This table holds the Fermi velocity, bulk modulus and shear modulus of 7 crystals of two elements, calculated with r2SCAN+D3(BJ)-ATM in the unnamed code.

```
crystal            mean Fermi velocity (×10⁵ m/s)  bulk modulus (GPa)  shear modulus (GPa)
TaC (P6_3/mmc)                              6.353              272.18                   71
TaC (zinc blende)                           7.601              239.98                   91
SiSn (rock salt)                           12.954               76.40                   28
GaS (NiAs type)                             8.722               75.33                   49
SiSn (NiAs type)                           10.599               70.76                   28
RuSe2 (CdI2 type)                           2.897               62.32                   19
InSe (rock salt)                            8.678               60.43                   15
```

Set side by side, the shear moduli and Fermi velocities of these crystals show no clear pattern. I get the highest Fermi velocity for SiSn (rock salt), at 12.954 ×10⁵ m/s, and the lowest Fermi velocity for RuSe2, at 2.897 ×10⁵ m/s.